**Band gap and electron affinity of films that contain germanium**

Table lists 8 films that contain germanium with band gap and electron affinity, calculated with PBEsol in GPAW 26.7.0.

```
crystal       crystal structure             film  band gap (eV)  electron affinity (eV)
Si3Ge2C(100)              I-4m2  7.3 Å, H-capped            0.4                   3.706
Si3GeC2(110)             C222_1            9.1 Å            0.4                   4.294
GeTe(001)             rock salt            6.4 Å            0.4                   4.300
Si2GeC(100)              Pmn2_1            6.5 Å            0.5                   4.481
GeO2(10-11)              P3_121           13.8 Å            0.6                   7.095
Ge2PNO(010)                  Cc            6.2 Å            1.3                   4.384
MgGeO3(100)                C2/m            5.3 Å            1.9                   4.639
Si2Ge(11-20)              P-3m1  3.9 Å, H-capped            2.0                   3.013
```

GeO2(10-11) has the largest electron affinity in the table, 7.095 eV. Si2Ge(11-20) has the smallest, 3.013 eV. In this set, band gap does not follow electron affinity in any clear way.